Reading a table of substitution energy, change in volume per atom and distance to the site's neighbours for point defects in crystals that contain nitrogen

Each row of the table is one of 13 point defects in crystals that contain nitrogen, and the columns give the substitution energy, change in volume per atom and distance to the site's neighbours. These values were obtained by calculation with SevenNet-0 in SevenNet 0.13.0.

| crystal | crystal structure | defect | substitution energy (eV) | change in volume (%) | mean distance to neighbours (Å) |
|---|---|---|---|---|---|
| Ba2ZnAsN | P2_1/m | Al-doped, cell of 40 atoms | −0.8 | 0.12 | 1.7829 |
| AlBN2 | P3m1 | Fe-doped, −1.6% biaxial strain in the (0001) plane, cell of 36 atoms | 3.3 | 0.57 | 1.8512 |
| Al2GaN3 | Cm | Ge-doped, cell of 36 atoms | 0.8 | 0.43 | 1.9055 |
| GaAl3N4 | Pmc2_1 | Sc-doped, cell of 32 atoms | 0.1 | 2.20 | 2.0556 |
| WN | wurtzite | Ta-doped, cell of 36 atoms | −1.6 | 0.54 | 2.0627 |
| Si3N4 | I-43d | In-doped, cell of 28 atoms | 4.4 | 4.96 | 2.1109 |
| MoN | P6_3/mmc | C-doped, cell of 32 atoms | 0.4 | 0.43 | 2.1361 |
| HfTi4N5 | R-3m | O-doped, cell of 40 atoms | −1.3 | −0.17 | 2.2185 |
| HfTiN2 | P4/mmm | O-doped, cell of 32 atoms | −1.2 | 0.30 | 2.3026 |
| Zr3CN2 | P-3m1 | Hf-doped, cell of 24 atoms | −0.2 | −0.41 | 2.3105 |
| Sc3GaN4 | Pmm2 | Cd-doped, cell of 32 atoms | 1.6 | 2.04 | 2.3203 |
| Mg3MoN4 | Pmn2_1 | Ag-doped, cell of 32 atoms | 3.6 | 1.51 | 2.3426 |
| Ca6Pb2SeN | Fm-3m | Cl-doped, cell of 40 atoms | −1.0 | −1.23 | 2.7928 |

A crystal with a higher substitution energy will, more often than not, also have a larger change in volume per atom. Hf-doped Zr3CN2 and Ta-doped WN run against this tendency. Hf-doped Zr3CN2 has the higher substitution energy of the two (−0.2 eV and −1.6 eV), while its change in volume per atom is smaller (−0.41 % and 0.54 %).

Fe-doped AlBN2 and Sc-doped GaAl3N4 break the trend as well: Fe-doped AlBN2 has the higher substitution energy (3.3 eV against 0.1 eV), yet its change in volume per atom of 0.57 % is smaller than the 2.20 % of Sc-doped GaAl3N4. For change in volume per atom, the table runs from −1.23 % for Cl-doped Ca6Pb2SeN up to 4.96 % for In-doped Si3N4.

All defects are taken as neutral. Their energies refer to atoms exchanged with the pure elements.